# Silver-doped crystals that contain nickel: substitution energy and density of states near the Fermi level

The table lists substitution energy and density of states near the Fermi level for 7 silver-doped crystals that contain nickel, calculated with PBE in Quantum ESPRESSO 7.5.

| crystal | crystal structure | defect | substitution energy (eV) | DOS within 0.4 eV of the Fermi level (states/eV per atom) |
|---|---|---|---|---|
| Al3NiCu | P3m1 | Ag-doped, cell of 30 atoms | 1.9 | 0.222 |
| YNi2Si2 | I4/mmm | Ag-doped, cell of 25 atoms | 1.5 | 0.564 |
| CoNi2S4 | I4_1/amd | Ag-doped, cell of 28 atoms | 1.2 | 0.571 |
| YNi2 | cubic Laves | Ag-doped, cell of 24 atoms | 0.7 | 0.705 |
| ScNi2 | cubic Laves | Ag-doped, cell of 24 atoms | 1.1 | 0.823 |
| Ni | fcc | Ag-doped, cell of 27 atoms | 1.2 | 1.523 |
| Ni3Pt | Cu3Au type | Ag-doped, cell of 32 atoms | 1.1 | 1.531 |

- Crystals with a higher density of states near the Fermi level mostly have a lower substitution energy.
- Ag-doped Ni and Ag-doped YNi2 go against this tendency. Ag-doped Ni has the higher density of states near the Fermi level (1.523 states/eV per atom against 0.705 states/eV per atom), yet its substitution energy is higher: 1.2 eV against 0.7 eV.
- Density of states near the Fermi level is highest for Ag-doped Ni3Pt, at 1.531 states/eV per atom, and lowest for Ag-doped Al3NiCu, at 0.222 states/eV per atom.